### Computed volume per atom and density of states near the Fermi level for a set of crystals of space group P3m1

Using VASP at the r2SCAN+rVV10 level, the volume per atom and density of states near the Fermi level were computed for 10 crystals of space group P3m1, and the table below reports them.

```
crystal     volume per atom (Å³)  DOS within 0.2 eV of the Fermi level (states/eV per atom)
Sn2Se3S                    24.36                                                       0.35
ZrTa3Al2C2                 14.87                                                       0.32
HfSi3Ge2C2                 14.92                                                       0.26
GaGe2BiSe5                 24.29                                                       0.29
ReWSeS3                    18.44                                                       0.47
GeC                        12.69                                                       0.18
Sn2TeSe3                   27.07                                                       0.50
HfTiC2                     13.45                                                       0.09
Ga3InSb3As                 28.52                                                       0.04
Ta2V3CN4                    9.62                                                       0.34
```

The values for density of states near the Fermi level and volume per atom appear unrelated in this table.